For 10 crystals of space group P2/m, the density and mean nearest-neighbour distance were calculated with PBE using the unnamed plane-wave code, and the results are given in the following table. The column of mean atomic mass followed from the formula alone and was not part of the calculated results.

```
crystal      density (g/cm³)  mean atomic mass (u)  mean nearest-neighbour distance (Å)
Ge3SnO8                  6.2                    39                                1.936
Y4P3F3                   3.8                    51                                2.355
SiGe3                    4.5                    61                                2.430
Hf3NbO8                  8.3                    63                                2.080
Ta3RhO8                  8.9                    64                                1.977
Ti2TaNbMo4               9.5                    94                                2.722
TaNbC                   11.2                    95                                2.195
Sn4Te2SeS                5.9                   105                                3.035
In6CoCu2Au3              9.6                   122                                2.732
BiSb                     7.9                   165                                2.975
```

The mean nearest-neighbour distance and the mean atomic mass generally rose together: a larger mean nearest-neighbour distance mostly went with a higher mean atomic mass. One exception was Y4P3F3, whose mean nearest-neighbour distance of 2.355 Å was larger than the 1.977 Å of Ta3RhO8, while its mean atomic mass, 51 u, was lower than that of Ta3RhO8, 64 u. The largest mean nearest-neighbour distance in the table was that of Sn4Te2SeS (3.035 Å), and the smallest was that of Ge3SnO8 (1.936 Å).

As is usual for PBE, the volumes were expected to be slightly too large and the densities therefore slightly too low. Calculations of this type could not tell whether each of the crystals was possible to make, and a number of them existed only on paper.